We collect here the maximum shift of a host atom, density of states near the Fermi level and outward shift of the neighbours of 6 point defects in crystals that contain carbon. PBEsol calculations in VASP 6.6.1 provide every value.

| crystal | crystal structure | defect | max. shift of a host atom (Å) | DOS within 0.4 eV of the Fermi level (states/eV per atom) | mean outward shift of neighbours (Å) |
|---|---|---|---|---|---|
| TaNbCN | P3m1 | C-on-N antisite, cell of 36 atoms | 0.91 | 0.433 | 0.02 |
| Si7C | Amm2 | Si vacancy (site 3 of 5), cell of 31 atoms | 0.60 | 0.237 | 0.59 |
| TiNb4CN4 | C2/m | Nb vacancy (next to 2 C and 4 N), cell of 29 atoms | 0.15 | 0.383 | 0.01 |
| Sc2BC2 | I4/mmm | B-on-C antisite, −0.75% biaxial strain in the (001) plane, cell of 25 atoms | 0.12 | 0.365 | 0.12 |
| V2AlC | P6_3/mmc | V vacancy, cell of 31 atoms | 0.05 | 0.551 | -0.02 |
| HfTa2C3 | P-3m1 | Ta-on-Hf antisite, cell of 48 atoms | 0.04 | 0.270 | -0.03 |

Crystals with a larger outward shift of the neighbours tend to have a larger maximum shift of a host atom as well. One exception involves the Si vacancy in Si7C and the C-on-N antisite in TaNbCN. Although the Si vacancy in Si7C has the larger outward shift of the neighbours, with 0.59 Å against 0.02 Å, its maximum shift of a host atom of 0.60 Å is smaller than that of the C-on-N antisite in TaNbCN, 0.91 Å. The Ta-on-Hf antisite in HfTa2C3 has the smallest outward shift of the neighbours of the set and the Si vacancy in Si7C the largest, with -0.03 Å and 0.59 Å.